Here are 13 films that contain barium, each with its electron affinity and band gap. The numbers come from calculations with PBE, run in SIESTA 5.4.2. A separate method, PBEsol, was used to relax the structures first.

| crystal | crystal structure | film | electron affinity (eV) | band gap (eV) |
|---|---|---|---|---|
| BaSrPI(11-20) | R3m | 4.6 Å | 0.813 | 1.9 |
| BaTe(110) | rock salt | 4.9 Å | 1.128 | 3.0 |
| BaLa2ZrO6(001) | P2_1/c | 9.0 Å | 1.225 | 2.8 |
| BaCSNCl(010) | P2_1/m | 6.9 Å | 1.402 | 3.9 |
| Ba2LaNbO6(010) | C2/m | 6.1 Å | 1.575 | 2.8 |
| Ba2LaTaO6(010) | C2/m | 12.1 Å | 1.746 | 2.8 |
| BaSrHf2O6(100) | I-42m | 11.6 Å | 1.762 | 3.8 |
| BaSrZn2S2O2(010) | Amm2 | 7.7 Å | 1.867 | 2.4 |
| Ba2Bi2Se3O2(010) | C2/m | 4.2 Å | 2.394 | 2.4 |
| BaP2C(10-10) | R-3m | 4.5 Å | 2.728 | 1.3 |
| Ba3In2O6(101) | I4/mmm | 4.1 Å | 2.809 | 1.3 |
| BaHfTe3(100) | Pnma | 4.0 Å | 4.095 | 0.3 |
| BaZrS3(001) | Pnma | 13.9 Å | 4.663 | 0.9 |

The band gap and the electron affinity mostly pull in opposite directions. A larger band gap usually comes with a smaller electron affinity. The tendency does not hold for BaSrHf2O6(100) and BaSrPI(11-20). Of the two, BaSrHf2O6(100) has the larger band gap, at 3.8 eV compared with 1.9 eV. But its electron affinity of 1.762 eV is larger than the 0.813 eV of BaSrPI(11-20). At the top of the electron affinity scale sits BaZrS3(001), with 4.663 eV. At the bottom sits BaSrPI(11-20), with 0.813 eV.